Calculated values of lattice parameter a and band gap for 10 crystals of space group P3_121 are given below. All runs used PBE in Quantum ESPRESSO 7.5.

| crystal | a (Å) | band gap (eV) |
|---|---|---|
| ZrO2 | 6.233 | 4.65 |
| SnO2 | 5.461 | 1.87 |
| AlBiO4 | 5.300 | 1.25 |
| GaBiO4 | 5.290 | 1.00 |
| S | 5.190 | 2.49 |
| GeO2 | 5.090 | 3.24 |
| SiO2 | 5.021 | 5.71 |
| GaPO4 | 4.999 | 4.45 |
| BeF2 | 4.864 | 8.22 |
| CO2 | 4.074 | 6.13 |

A larger lattice parameter a tended to go with a smaller band gap in this table. ZrO2 and GaBiO4 were one exception. Although ZrO2 had the larger lattice parameter a (6.233 Å, against 5.290 Å for GaBiO4), its band gap of 4.65 eV was larger than the 1.00 eV of GaBiO4.